Calculated net spin moment per atom, density of states near the Fermi level and degree of spin polarisation near the Fermi level for crystals of space group Cmmm

Below are calculated values of the net spin moment per atom, density of states near the Fermi level and degree of spin polarisation near the Fermi level for 6 crystals of space group Cmmm. The method throughout was LDA, run in CP2K. The crystal structures had been relaxed beforehand with PBE. Mean atomic masses are worked out from the formulae alone and are not part of the computed results.

| crystal | net moment per atom (μB) | DOS within 0.2 eV of the Fermi level (states/eV per atom) | mean atomic mass (u) | degree of spin polarisation (%) |
|---|---|---|---|---|
| FeCo2Ni | 1.666 | 0.929 | 58.1 | 68.8 |
| FeCo | 2.228 | 0.862 | 57.4 | 65.2 |
| Fe5Ni | 2.329 | 0.770 | 56.3 | 61.0 |
| MoSnO4 | 0.297 | 0.391 | 46.4 | 63.4 |
| MnCrO4 | 0.444 | 0.700 | 28.5 | 15.7 |
| TiVO4 | 0.167 | 0.494 | 27.1 | 97.7 |

For net spin moment per atom, the extremes are Fe5Ni at 2.329 μB and TiVO4 at 0.167 μB, the former being the largest and the latter the smallest in the set. Taken across the table, the crystals with the larger net spin moment per atom mostly show the higher density of states near the Fermi level too. Compare Fe5Ni and FeCo2Ni. Although Fe5Ni has the larger net spin moment per atom (2.329 μB, with 1.666 μB for FeCo2Ni), its density of states near the Fermi level is lower, at 0.770 states/eV per atom against 0.929 states/eV per atom. Splitting the table, the 3 crystals that contain oxygen average 0.303 μB in net spin moment per atom, and the rest average 2.074 μB.